**Computed values of mean nearest-neighbour distance, minimum direct gap and ionisation energy for films with (100) faces**

In the table that follows, 9 films with (100) faces are listed together with their mean nearest-neighbour distance, minimum direct gap and ionisation energy, as calculated with r2SCAN in VASP 6.6.1.

```
crystal,crystal structure,film,mean nearest-neighbour distance (Å),minimum direct gap (eV),ionisation energy (eV)
NaCuSe(100),P4/nmm,10.1 Å,2.5670,0.52,3.59
In2O3(100),C2/m,5.8 Å,2.0898,1.24,6.49
CdHgS2(100),Pca2_1,10.8 Å,2.4788,1.45,6.02
Al2PN(100),P-4m2,12.4 Å,2.0391,1.54,4.99
ThSeO(100),P4/nmm,10.0 Å,2.5646,1.84,4.52
Al5AsP4(100),Imm2,3.9 Å,2.2928,2.71,6.21
Ga2O3(100),C2/m,11.9 Å,1.8679,2.88,7.32
SiGeO4(100),Cmmm,15.3 Å,1.7775,3.56,8.35
Sr2TiSnO6(100),I4/m,5.6 Å,2.0122,3.68,5.63
```

The ionisation energy tends to be lower where the mean nearest-neighbour distance is larger. An exception is provided by In2O3(100) and Sr2TiSnO6(100). The mean nearest-neighbour distance is larger for In2O3(100), at 2.0898 Å compared with 2.0122 Å, yet the ionisation energy of In2O3(100) is higher, at 6.49 eV compared with 5.63 eV. Of all entries, the mean nearest-neighbour distance of NaCuSe(100) is the largest, with 2.5670 Å. The mean nearest-neighbour distance of SiGeO4(100) is the smallest, with 1.7775 Å.